## Calculated density, band gap and volume per atom for crystals of space group P-4m2

Calculations with rev-vdW-DF2 in CP2K 2026.2 gave the density, band gap and volume per atom of 10 crystals of space group P-4m2, which are collected in the table. The column for mean atomic mass is obtained from the formula of each crystal and not from the calculations.

```
crystal    mean atomic mass (u)  density (g/cm³)  band gap (eV)  volume per atom (Å³)
AlBN2                        16             3.35          3.126                  8.17
Li2AlGaC2                    22             3.69          1.208                 10.10
Li2Mg2AsP                    28             2.47          1.299                 18.86
Ti3SnS8                      43             3.68          0.000                 19.49
AlInP2                       51             3.63          1.512                 23.31
Nb3SnS8                      54             4.53          0.000                 19.99
Hf3SnS8                      76             5.98          0.000                 21.07
Ga2SbAs                      84             5.17          0.000                 26.97
LiInTe2                      94             4.70          0.731                 33.33
InAlSb2                      96             4.84          0.254                 33.07
```

Averaged over the 4 crystals that contain aluminium, the band gap is 1.525 eV, against 0.338 eV for the remaining crystals. As a tendency, the crystals whose band gap is larger show a lower density. Compared with Ti3SnS8, LiInTe2 has a larger band gap, 0.731 eV against 0.000 eV. Its density, however, is higher: 4.70 g/cm³ against 3.68 g/cm³.